# Table of work function and surface energy for films with (10-10) faces that contain silver

The following table gives calculated values of work function and surface energy for 9 films with (10-10) faces that contain silver. All calculations used PBEsol and were run in GPAW.

| crystal | crystal structure | film | work function (eV) | surface energy (J/m²) |
|---|---|---|---|---|
| InAg3(10-10) | P-3m1 | 10.4 Å | 4.2 | 0.59 |
| Ag2F(10-10) | CdI2 type | 12.7 Å | 5.2 | 0.71 |
| Li6ZnAg(10-10) | R-3m | 6.5 Å | 2.9 | 0.71 |
| In3Ag2(10-10) | P-3m1 | 12.2 Å | 4.3 | 0.77 |
| Ag(10-10) | hcp | 4.9 Å | 4.4 | 1.02 |
| AlAg(10-10) | R-3m | 4.2 Å | 4.5 | 1.06 |
| CoAg(10-10) | R-3m | 6.2 Å | 4.7 | 1.31 |
| ScAgGe(10-10) | P-62m | 15.7 Å | 4.3 | 1.63 |
| YAgSi(10-10) | P-62m | 18.0 Å | 3.0 | 1.68 |

Within this set, the work function does not follow the surface energy in any clear way. Of all entries, Ag2F(10-10) has the largest work function (5.2 eV) and Li6ZnAg(10-10) the smallest (2.9 eV).